Using r2SCAN in VASP, the effective electron mass and lattice parameter b were calculated for 9 crystals of space group Cmcm that contain iodine, and the results are tabulated below. The mean atomic mass is fixed by the formula and does not depend on the calculations.

```
crystal	electron mass (mₑ)	mean atomic mass (u)	b (Å)
CsBaI3	0.707	130	16.343
CsCaI3	0.657	111	15.902
AgPbI3	0.421	139	14.492
CsAg2I2Br	0.347	114	14.274
CsCu2I3	0.283	107	13.911
SrTlI3	0.517	135	15.395
InI	0.253	121	12.888
InPbI3	0.375	141	15.127
TlPbI3	0.373	158	15.222
```

Where the lattice parameter b is larger, the effective electron mass is mostly larger too. For TlPbI3 and AgPbI3 the order is different: TlPbI3 has the larger lattice parameter b (15.222 Å versus 14.492 Å), while its effective electron mass (0.373 mₑ) is smaller than that of AgPbI3 (0.421 mₑ). Values of effective electron mass range from 0.253 mₑ for InI to 0.707 mₑ for CsBaI3.